## Films that contain antimony: calculated minimum direct gap, ionisation energy and electron affinity

The minimum direct gap, ionisation energy and electron affinity given below for 10 films that contain antimony come from calculations with HSE06@PBE in GPAW. The crystal structures had been relaxed beforehand with PBE.

```
crystal               crystal structure                     film  minimum direct gap (eV)  ionisation energy (eV)  electron affinity (eV)
NaSb(001)                        P2_1/c                   16.7 Å                    1.214                    3.76                     2.6
Al2GaSbAs2(010)                       –  12 Å, Sb at the surface                    1.555                    4.93                     3.8
Al3Ga2Sb5(010)                       Cm                    4.4 Å                    1.930                    5.34                     3.6
Al2SbP(11-20)                       R3m                    8.3 Å                    1.866                    5.43                     3.9
Na3Sb(10-10)                   P6_3/mmc                    4.6 Å                    0.851                    3.16                     2.3
Na3Li3Sb2(11-20)                   P3m1                    7.6 Å                    1.234                    3.73                     2.5
GaSb(110)                             –   9 Å, Sb at the surface                    1.320                    4.82                     3.8
Al6SbAs4P(010)                       Cm                   12.3 Å                    1.940                    5.56                     4.0
Bi2Sb2Te3Se3(010)                    Cm                    4.2 Å                    2.378                    5.63                     3.3
Al3Ga3Sb3As2P(10-10)               P31m                    6.3 Å                    1.393                    5.36                     4.4
```

At one end of the range sits Al3Ga3Sb3As2P(10-10), whose electron affinity is 4.4 eV, and at the other end sits Na3Sb(10-10), with 2.3 eV. The ionisation energy and the electron affinity broadly rise together: a higher ionisation energy usually comes with a larger electron affinity. A counterexample is Bi2Sb2Te3Se3(010), whose ionisation energy (5.63 eV) is higher than that of Al3Ga3Sb3As2P(10-10) (5.36 eV) but whose electron affinity (3.3 eV) is smaller than the value for Al3Ga3Sb3As2P(10-10) (4.4 eV). The mean electron affinity is 2.5 eV among the 3 crystals that contain sodium and 3.8 eV among those that do not.